## A table of longitudinal speed of sound, Young's modulus and bulk modulus for crystals of 5 elements

The table below lists the longitudinal speed of sound, Young's modulus and bulk modulus of 10 crystals of 5 elements, all calculated with Stillinger-Weber in LAMMPS 22 Jul 2025.

```
crystal                longitudinal speed of sound (km/s)  Young's modulus (GPa)  bulk modulus (GPa)
ZnHg3TeSe2S (Amm2)                                    3.3                   53.8                  58
Cd6Hg2Te6SeS (R3m)                                    3.4                   54.0                  46
Cd3HgTe2SeS (P3m1)                                    3.5                   59.3                  48
Zn3Cd2HgTe3Se3 (P31m)                                 3.7                   59.7                  56
Zn3Cd3Te4SeS (Pm)                                     4.0                   66.0                  57
ZnCd4HgSe5S (P1)                                      4.0                   77.2                  57
Zn3Cd3Te4SeS (P1)                                     4.0                   66.7                  58
ZnCd3TeSe2S (Amm2)                                    4.2                   75.2                  58
Zn3CdTe2SeS (Amm2)                                    4.5                   78.1                  67
Zn3CdTe2SeS (P3m1)                                    4.6                   80.8                  74
```

Sorting the table by bulk modulus reveals a broad trend: crystals with a higher bulk modulus mostly have a higher longitudinal speed of sound too. One pair that goes against it is ZnHg3TeSe2S and Zn3Cd2HgTe3Se3. Although ZnHg3TeSe2S has the higher bulk modulus, 58 GPa compared with 56 GPa, its longitudinal speed of sound of 3.3 km/s is lower than the 3.7 km/s of Zn3Cd2HgTe3Se3.

These results say nothing about whether each crystal can be made. Some of them have so far existed only on paper.